The table below lists mean nearest-neighbour distance and minimum optical phonon frequency for 16 crystals of space group Amm2. All values are calculated, using PBE in CP2K 2026.2.

```
crystal      mean nearest-neighbour distance (Å)  min. optical phonon at Γ (cm⁻¹)
GeSnO3                                    1.9936                           -206.0
GaAl3As4                                  2.4876                           -117.2
Si2Pb3C3                                  2.0652                           -109.3
Ga4Bi3As                                  2.6580                           -107.7
Al3GaSb4                                  2.6983                            -78.8
BaSrZr2O6                                 2.2584                             13.3
Si3Ge4Pb                                  2.4674                             27.1
Ge7Pb                                     2.5385                             32.5
Al3InSb4                                  2.7180                             38.3
Al4BiP3                                   2.4348                             45.4
SiGe7                                     2.4656                             58.7
ZrSiGe2                                   2.5436                             67.3
Ca2InAg                                   3.1208                             74.0
Al4As3P                                   2.4401                             76.5
RbTaO3                                    2.0994                             88.5
Ti2CoNi3Si6                               2.3606                             95.0
```

Sorting by minimum optical phonon frequency doesn't put the mean nearest-neighbour distances in any clear order. Si2Pb3C3 and Ga4Bi3As are close in minimum optical phonon frequency (-109.3 cm⁻¹, -107.7 cm⁻¹) but not in mean nearest-neighbour distance (2.0652 Å, 2.6580 Å). Of these crystals, 3 contain gallium. Their mean minimum optical phonon frequency is -101.2 cm⁻¹, against 23.2 cm⁻¹ for the rest.

A minus sign in the phonon table marks an imaginary frequency. Where you see one, the structure is not stable as given.